## Calculated surface energy and mean nearest-neighbour distance of films with (010) faces

Calculations with PET-OMat-S+D3(BJ) in UPET were carried out for 10 films with (010) faces. The resulting surface energy and mean nearest-neighbour distance are summarized in the table.

```
crystal	crystal structure	film	surface energy (J/m²)	mean nearest-neighbour distance (Å)
B5P3N2(010)	Imm2	7.4 Å	2.260	1.68
MgSiN2(010)	Pna2_1	13.0 Å	2.441	1.80
ZnGeN2(010)	Pna2_1	9.7 Å	1.999	1.87
ScAlIn2N4(010)	Cm	3.4 Å	1.521	1.92
ZnCdSe2(010)	Pmc2_1	7.2 Å	0.441	2.51
Al4GaSb4As(010)	Cm	8.7 Å	0.752	2.58
Ba3Zn2As4(010)	C2/m	4.5 Å	0.719	2.69
BiSbSe3(010)	Cc	14.9 Å	0.347	2.70
Lu3NiPt2Bi3(010)	Imm2	13.7 Å	1.394	2.74
CsRbSiI5Br(010)	Imm2	7.9 Å	0.165	2.88
```

An inverse relation between mean nearest-neighbour distance and surface energy is seen: the crystals with a larger mean nearest-neighbour distance mostly show a lower surface energy. Counter to the trend, Lu3NiPt2Bi3(010) shows a surface energy of 1.394 J/m², which is higher than the 0.441 J/m² found for ZnCdSe2(010), even though Lu3NiPt2Bi3(010) has the larger mean nearest-neighbour distance (2.74 Å against 2.51 Å). The largest mean nearest-neighbour distance in the table is found for CsRbSiI5Br(010) (2.88 Å), and the smallest mean nearest-neighbour distance for B5P3N2(010) (1.68 Å). Despite almost equal mean nearest-neighbour distances, 2.70 Å for BiSbSe3(010) and 2.74 Å for Lu3NiPt2Bi3(010), the two differ markedly in surface energy: 0.347 J/m² against 1.394 J/m².